# Crystals of space group I-42d and their calculated minimum direct gap and lattice parameter a

For 8 crystals of space group I-42d, I calculated the minimum direct gap and lattice parameter a with revPBE+D3(BJ), using CP2K. The values are collected below.

| crystal | minimum direct gap (eV) | a (Å) |
|---|---|---|
| GaCuTe2 | 0.460 | 6.005 |
| ZnGeP2 | 1.424 | 5.407 |
| GeO2 | 4.025 | 4.947 |
| CO2 | 8.075 | 3.939 |
| GaCuS2 | 0.942 | 5.285 |
| AlCuTe2 | 1.409 | 5.994 |
| ZnSnP2 | 1.051 | 5.607 |
| InCuTe2 | 0.171 | 6.203 |

InCuTe2 shows the smallest minimum direct gap (0.171 eV), and CO2 the largest (8.075 eV). As a rule, though not without exceptions, a larger lattice parameter a goes together with a smaller minimum direct gap in this table. Compare AlCuTe2 with GaCuS2. The lattice parameter a is 5.994 Å for AlCuTe2 and 5.285 Å for GaCuS2, so it is larger for AlCuTe2, yet the minimum direct gap of AlCuTe2, 1.409 eV, is larger than the 0.942 eV of GaCuS2. The 4 crystals that contain copper have a mean minimum direct gap of 0.746 eV, against 3.644 eV for the others.